Crystals of space group P3m1: calculated band gap, density and volume per atom

The following table summarizes the band gap, density and volume per atom of 11 crystals of space group P3m1, as calculated with the unnamed code at the r2SCAN+D3(BJ)-ATM level.

\begin{tabular}{lrrr}
\hline
crystal & band gap (eV) & density (g/cm³) & volume per atom (Å³) \\
\hline
SiSn7 & 0.00 & 5.425 & 32.9 \\
MgHg2SeS2 & 0.32 & 6.118 & 25.7 \\
LaAgSO & 0.33 & 5.580 & 21.9 \\
In2TeS & 0.71 & 5.185 & 31.2 \\
Zn8Te2Se3S3 & 0.84 & 5.097 & 22.6 \\
Ga4TeSeS2 & 0.85 & 4.646 & 24.6 \\
Si5SnC6 & 1.06 & 4.110 & 11.2 \\
TiPBr & 1.42 & 3.977 & 22.1 \\
MgCd2SeS2 & 1.69 & 4.290 & 25.3 \\
MgZn2O3 & 1.78 & 4.796 & 11.7 \\
MgZn3S4 & 2.93 & 3.603 & 20.1 \\
\hline
\end{tabular}

Crystals with a larger band gap tend to have a lower density. An exception is found for MgZn2O3 and Si5SnC6. The band gap of MgZn2O3 is larger (1.78 eV against 1.06 eV), yet its density is higher (4.796 g/cm³ against 4.110 g/cm³). A mean band gap of 1.85 eV is obtained for the 3 crystals that contain zinc, and one of 0.80 eV for the remaining crystals. The band gap ranges from 0.00 eV for SiSn7 to 2.93 eV for MgZn3S4.